# Calculated substitution energy and change in volume per atom of strontium-doped crystals

For 12 strontium-doped crystals, substitution energy and change in volume per atom were computed at the PBEsol level using the unnamed code and are summarized in the table.

| crystal | crystal structure | defect | substitution energy (eV) | change in volume (%) |
|---|---|---|---|---|
| KHg2 | Imma | Sr-doped, cell of 24 atoms | -0.693 | -1.7 |
| BaAgBi | P6_3/mmc | Sr-doped, cell of 24 atoms | 0.195 | -1.1 |
| BaPtSi3 | I4mm | Sr-doped, cell of 25 atoms | -0.110 | -1.0 |
| KPd2O3 | R-3m | Sr-doped, cell of 48 atoms | -1.665 | -0.7 |
| ThPt2 | cubic Laves | Sr-doped, cell of 24 atoms | 0.315 | -0.1 |
| Ac2ZnPb | Heusler | Sr-doped, cell of 32 atoms | -0.100 | -0.1 |
| LaAuPb | P6_3mc | Sr-doped, cell of 24 atoms | 0.432 | 0.2 |
| CaPd5 | P6/mmm | Sr-doped, cell of 36 atoms | -0.005 | 0.6 |
| ThTc2Si2 | I4/mmm | Sr-doped, +1.6% biaxial strain in the (001) plane, cell of 25 atoms | 1.729 | 0.7 |
| YN | rock salt | Sr-doped, cell of 54 atoms | 3.536 | 0.8 |
| La | fcc | Sr-doped, cell of 36 atoms | 0.392 | 0.8 |
| LaYO3 | R32 | Sr-doped, cell of 30 atoms | 3.977 | 1.7 |

The substitution energy of Sr-doped LaYO3, 3.977 eV, is the maximum of the set. The minimum, -1.665 eV, belongs to Sr-doped KPd2O3. Crystals with a higher substitution energy tend to have a larger change in volume per atom. Sr-doped BaAgBi deviates from this trend: its substitution energy (0.195 eV) exceeds that of Sr-doped KPd2O3 (-1.665 eV), yet its change in volume per atom (-1.1 %) is smaller than that of Sr-doped KPd2O3 (-0.7 %). Only neutral defects are considered. Atoms added or removed are taken from or returned to the pure elements.